### Computed volume per atom and longitudinal speed of sound of crystals of space group Cm

For 7 crystals of space group Cm, we calculated the volume per atom and longitudinal speed of sound with PET-MAD-S 1.6, using UPET 0.3.1. The results are collected in the table. Keep in mind that the mean atomic mass is given by the formula. It is not an output of the calculations.

| crystal | mean atomic mass (u) | volume per atom (Å³) | longitudinal speed of sound (km/s) |
|---|---|---|---|
| TaV3B4 | 47 | 9.628 | 8.12 |
| Zr2W3MoN6 | 76 | 10.800 | 6.48 |
| Ta3NbAs2P2 | 106 | 16.570 | 5.37 |
| Si11Ge | 32 | 20.365 | 7.82 |
| Mg10AlIn3 | 44 | 22.441 | 4.77 |
| Al5Sb2As3 | 60 | 25.422 | 5.19 |
| Ga2InSb2As | 95 | 28.591 | 3.98 |

The volume per atom and the longitudinal speed of sound tend to move in opposite directions in this table, although not every pair of crystals follows the pattern. One exception is Si11Ge, whose volume per atom of 20.365 Å³ is larger than the 10.800 Å³ of Zr2W3MoN6, whilst its longitudinal speed of sound, 7.82 km/s, is higher than 6.48 km/s. The 3 crystals that contain arsenic have a mean longitudinal speed of sound of 4.85 km/s, the others one of 6.80 km/s. Of all crystals in the table, TaV3B4 has the highest longitudinal speed of sound (8.12 km/s), and Ga2InSb2As has the lowest longitudinal speed of sound (3.98 km/s).